# Table of calculated minimum direct gap and ionisation energy: single layers

This memo collects calculated minimum direct gap and ionisation energy for 21 single layers. The calculations were run with HSE06 in VASP. The crystal structures had been relaxed with r2SCAN before these calculations were run.

| crystal | minimum direct gap (eV) | ionisation energy (eV) |
|---|---|---|
| B2AsN | 2.159 | 5.8 |
| MgI2 | 5.048 | 7.1 |
| Sc2Sn2S5 | 1.291 | 5.9 |
| HfSeS | 1.699 | 6.4 |
| ZrSe2 | 1.936 | 6.2 |
| TiSeS | 1.440 | 6.9 |
| ThTe3 | 1.615 | 6.0 |
| PbBi2Te4 | 1.652 | 5.8 |
| B2SbN | 0.901 | 5.0 |
| In2Ge2S5 | 1.458 | 6.2 |
| GaTeCl | 3.400 | 7.2 |
| CdBi2Te4 | 1.569 | 5.6 |
| HfSn2S6 | 2.419 | 7.3 |
| MoTeSe | 1.656 | 5.4 |
| BiAs5Te7Se2 | 0.998 | 5.3 |
| GeSnSe4 | 1.080 | 6.3 |
| Pt2SnSe6 | 2.027 | 6.0 |
| ZrHfSn2S8 | 2.412 | 7.2 |
| In2PbTe4 | 1.044 | 5.5 |
| K2O | 1.515 | 2.4 |
| ZrO2 | 6.437 | 8.9 |

At the upper end of the minimum direct gap values is ZrO2, with 6.437 eV. At the lower end is B2SbN, with 0.901 eV. The minimum direct gap and the ionisation energy mostly move in the same direction. A crystal with a larger minimum direct gap usually also has a higher ionisation energy. Compare B2AsN and TiSeS: the minimum direct gap is larger for B2AsN (2.159 eV as opposed to 1.440 eV), yet the ionisation energy of B2AsN is lower, at 5.8 eV against 6.9 eV. MoTeSe and GeSnSe4 likewise go against the tendency. With a minimum direct gap of 1.656 eV, MoTeSe is above GeSnSe4 at 1.080 eV. Even so, the ionisation energy of MoTeSe is lower: 5.4 eV against 6.3 eV.